Here we list distance to the site's neighbours, change in volume per atom and maximum gap near the Fermi level for 6 point defects in crystals that contain sulfur. The calculations used SG4 and were run in VASP 6.6.1.

```
crystal,crystal structure,defect,mean distance to neighbours (Å),change in volume (%),max. gap near the Fermi level (eV)
CdCu2SiS4,Pmn2_1,"Ge-doped, cell of 32 atoms",2.24,0.833,0.9
Mg2AlAgS4,I-42m,"Zn-doped, cell of 40 atoms",2.34,-0.794,2.3
BaLaAlS4,P2_1/m,"Sc-doped, cell of 28 atoms",2.66,-1.542,1.6
ZnS,P6_3mc,6.25% Sn,2.68,3.188,0.8
CdAg2SnSeS3,Cm,8.33% Cl,2.77,1.242,0.3
CdAg2SnSe2S2,Fmm2,"Br-doped, cell of 32 atoms",2.89,2.214,0.2
```

In most cases, the maximum gap near the Fermi level is smaller where the distance to the site's neighbours is larger. This is a tendency, not a rule. The trend does not hold for Zn-doped Mg2AlAgS4 and Ge-doped CdCu2SiS4. Distance to the site's neighbours: 2.34 Å for Zn-doped Mg2AlAgS4, 2.24 Å for Ge-doped CdCu2SiS4. Maximum gap near the Fermi level: 2.3 eV for Zn-doped Mg2AlAgS4, 0.9 eV for Ge-doped CdCu2SiS4. So Zn-doped Mg2AlAgS4 has the larger distance to the site's neighbours, but its maximum gap near the Fermi level is larger. Br-doped CdAg2SnSe2S2 has the largest distance to the site's neighbours in the table, 2.89 Å. Ge-doped CdCu2SiS4 has the smallest distance to the site's neighbours, 2.24 Å.